Table of minimum direct gap, shear modulus, bulk modulus and volume per atom for crystals of space group Fm-3m

The following table holds calculated values of the minimum direct gap, shear modulus, bulk modulus and volume per atom for 6 crystals of space group Fm-3m. The calculations were done with HSE06 in VASP 6.6.1.

```
crystal    minimum direct gap (eV)  shear modulus (GPa)  bulk modulus (GPa)  volume per atom (Å³)
Ca2NbAlO6                    4.612               113.67               192.7                11.218
NbAlPb2O6                    3.760                98.46               189.7                11.987
Ba2ZrTiO6                    3.904               109.62               176.0                13.593
K2PtCl6                      3.350                 7.34                13.4                27.132
Rb2PtCl6                     3.457                 6.57                11.6                28.887
Cs2PtCl6                     3.598                 5.38                 9.7                32.031
```

In this table, the ranking by bulk modulus is exactly opposite to the ranking by volume per atom. When one element is exchanged for heavier members of the same group, as in K2PtCl6 27.132 Å³, Rb2PtCl6 28.887 Å³, Cs2PtCl6 32.031 Å³, the volume per atom rises at each step. For the 3 crystals that contain chlorine, the mean volume per atom is 29.350 Å³. For the remaining ones, it is 12.266 Å³.